This table contains 15 crystals that contain aluminium with their longitudinal speed of sound and Young's modulus, calculated with MACE-MPA-0 in MACE 0.3.16.

| crystal | structure | longitudinal speed of sound (km/s) | Young's modulus (GPa) |
|---|---|---|---|
| Al2CoPt | P2_1 | 5.5 | 217.2 |
| Sc2AlGa3PN5 | P3 | 6.2 | 126.1 |
| ScAlIn4N6 | Cm | 5.8 | 140.1 |
| AlGa2SbAs2 | Pm | 4.5 | 73.6 |
| AlIn3O6 | Cm | 5.4 | 117.6 |
| ZnAlSbSe | R3m | 4.2 | 57.9 |
| Al2CoMo | P4/mmm | 6.3 | 179.7 |
| Al2In2Sb3N | Cmm2 | 3.8 | 42.7 |
| La2Sc8AlInN12 | C2/m | 7.6 | 248.7 |
| AlWMoC | P3m1 | 5.8 | 250.6 |
| AlIn3O6 | R-3 | 6.3 | 179.5 |
| Al5GaN6 | P31m | 9.4 | 270.2 |
| TaAlO4 | C2/m | 6.7 | 200.3 |
| NaAlH4 | I-4m2 | 5.5 | 22.3 |
| La2ScAlO6 | P4/mmm | 7.2 | 257.9 |

Crystals with a higher Young's modulus tend to have a higher longitudinal speed of sound. Al2CoPt departs from the tendency relative to Sc2AlGa3PN5: Young's modulus 217.2 GPa against 126.1 GPa, longitudinal speed of sound 5.5 km/s against 6.2 km/s. Its longitudinal speed of sound is thus lower although its Young's modulus is higher. The highest longitudinal speed of sound in the table is that of Al5GaN6 (9.4 km/s), the lowest that of Al2In2Sb3N (3.8 km/s). The 3 crystals that contain antimony have a mean longitudinal speed of sound of 4.2 km/s. For the others, the mean is 6.5 km/s.